For 15 crystals that contain sulfur, we calculated the band gap and effective electron mass using LDA as implemented in CP2K, and the results are collected here. We used structures previously relaxed at the r2SCAN level. As is usual for LDA, the band gaps are expected to be smaller than measured.

\begin{tabular}{lrrr}
\hline
crystal & structure & band gap (eV) & electron mass (mₑ) \\
\hline
MgSO4 & Cmcm & 5.6 & 0.510 \\
MgCdS2O8 & Amm2 & 3.5 & 0.484 \\
CdSO4 & Cmcm & 2.9 & 0.424 \\
Mg6TeS5 & C2 & 2.3 & 0.220 \\
ZnS & P6\_3mc & 1.9 & 0.153 \\
Al2CdSO3 & R-3m & 1.5 & 0.255 \\
Zn5Se2S3 & Cm & 1.4 & 0.121 \\
Mg3Zn3TeSe3S2 & Pm & 0.9 & 0.138 \\
Zn5TeS4 & I-4m2 & 0.9 & 0.128 \\
ZrSO & P4/nmm & 0.8 & 0.421 \\
Ag5PS4 & Cmc2\_1 & 0.6 & 0.235 \\
Cd5SeS4 & Imm2 & 0.6 & 0.073 \\
Ag10SbPS8 & Cm & 0.6 & 0.209 \\
Zn2Cd2HgS5 & R3m & 0.4 & 0.073 \\
Zn2Cd4Se5S & P3m1 & 0.4 & 0.052 \\
\hline
\end{tabular}

In this set, the effective electron mass spans 0.052 mₑ (Zn2Cd4Se5S) to 0.510 mₑ (MgSO4). Crystals with a larger effective electron mass tend to have a larger band gap as well. An exception appears for ZrSO and ZnS, where ZrSO has the larger effective electron mass (0.421 mₑ against 0.153 mₑ) but a smaller band gap (0.8 eV against 1.9 eV).